### Calculated ionisation energy and minimum direct gap of films with (010) faces

This table holds calculated values of the ionisation energy and minimum direct gap for 6 films with (010) faces. All calculations used WC and were run in Quantum ESPRESSO. All structures were first relaxed with r2SCAN and then used as they were.

| crystal | crystal structure | film | ionisation energy (eV) | minimum direct gap (eV) |
|---|---|---|---|---|
| ZnWO4(010) | P2/c | 11.4 Å | 7.22 | 3.152 |
| Ta2O5(010) | Cmmm | 19.5 Å | 5.62 | 2.011 |
| Cd2HgTe2S(010) | Imm2 | 6.7 Å | 5.17 | 0.969 |
| Ga2InAs3(010) | Imm2 | 12.5 Å | 4.87 | 0.717 |
| Mg2TaN3(010) | C2/m | 9.2 Å | 4.64 | 0.599 |
| OsP2(010) | Pnnm | 11.8 Å | 5.37 | 0.597 |

The ionisation energy and the minimum direct gap broadly follow each other in this table: where one is higher, the other is mostly larger. Compare OsP2(010) and Ga2InAs3(010): OsP2(010) has a higher ionisation energy, 5.37 eV against 4.87 eV, and still its minimum direct gap of 0.597 eV is smaller than the 0.717 eV of Ga2InAs3(010). At the top of the range in ionisation energy sits ZnWO4(010) with 7.22 eV, and at the bottom Mg2TaN3(010) with 4.64 eV.